Formation energy and minimum direct gap of crystals of three elements

PBE+D3(BJ) calculations in CP2K 2026.2 give the formation energy and minimum direct gap of the 8 crystals of three elements listed here. The mean atomic mass needs no calculation beyond the formula.

| crystal | structure | formation energy (eV/atom) | mean atomic mass (u) | minimum direct gap (eV) |
|---|---|---|---|---|
| CdSnO3 | Pnma | -1.327 | 55.8 | 0.57 |
| ZnPbTe2 | P-4m2 | -0.182 | 131.9 | 1.25 |
| HgZnTe2 | P-4m2 | -0.232 | 130.3 | 0.22 |
| CdHgCl4 | P-4m2 | -0.931 | 75.8 | 1.84 |
| ZnSnO2 | P4mm | -1.088 | 54.0 | 1.81 |
| Cd2PbSe3 | I-4m2 | -0.430 | 111.5 | 0.95 |
| Zn2SeS | Pmn2_1 | -0.750 | 60.4 | 1.53 |
| AlInS3 | P6_3/mmc | -0.876 | 47.6 | 1.13 |

In most cases, the crystals with the higher mean atomic mass also have the higher formation energy. Against this tendency, CdSnO3 has a higher mean atomic mass than AlInS3 (55.8 u against 47.6 u) and yet a lower formation energy (-1.327 eV/atom against -0.876 eV/atom). The formation energy ranges from -1.327 eV/atom for CdSnO3 to -0.182 eV/atom for ZnPbTe2.